Calculations with PET-OMat-S in UPET 0.3.1 gave the lattice parameter a, density and formation energy listed here. The table holds 18 crystals with the Heusler structure.

| crystal | a (Å) | density (g/cm³) | formation energy (eV/atom) |
|---|---|---|---|
| FeIr2Sn | 6.30 | 14.843 | 0.062 |
| MnAlAu2 | 6.38 | 12.162 | -0.276 |
| Ni2WSb | 6.14 | 12.116 | 0.398 |
| Hf2TiMo | 6.72 | 10.954 | 0.055 |
| Al2RhOs | 6.02 | 10.578 | -0.760 |
| MnRh2Sn | 6.29 | 10.117 | -0.425 |
| LuInCu2 | 6.54 | 9.919 | -0.321 |
| FeCo2Sn | 5.99 | 9.046 | -0.015 |
| Zr2HfIn | 7.09 | 8.877 | -0.045 |
| MnNi2Sn | 6.04 | 8.760 | -0.195 |
| Cr2CoRh | 5.89 | 8.639 | 0.159 |
| Cr2GaCo | 5.87 | 7.653 | 0.149 |
| MnAg2Si | 6.38 | 7.629 | 0.253 |
| MgCu2Ge | 6.15 | 6.403 | -0.031 |
| TiAl2Co | 6.06 | 4.795 | -0.290 |
| Li2MnSn | 6.44 | 4.653 | -0.081 |
| LiAl2Ni | 5.87 | 3.918 | -0.478 |
| NaLi2Sb | 6.83 | 3.301 | -0.579 |

Sorting by formation energy gives no clear order in density. The two look unrelated in this set. Consider the 3 crystals that contain lithium. On average their density is 3.957 g/cm³. The remaining crystals average 9.499 g/cm³.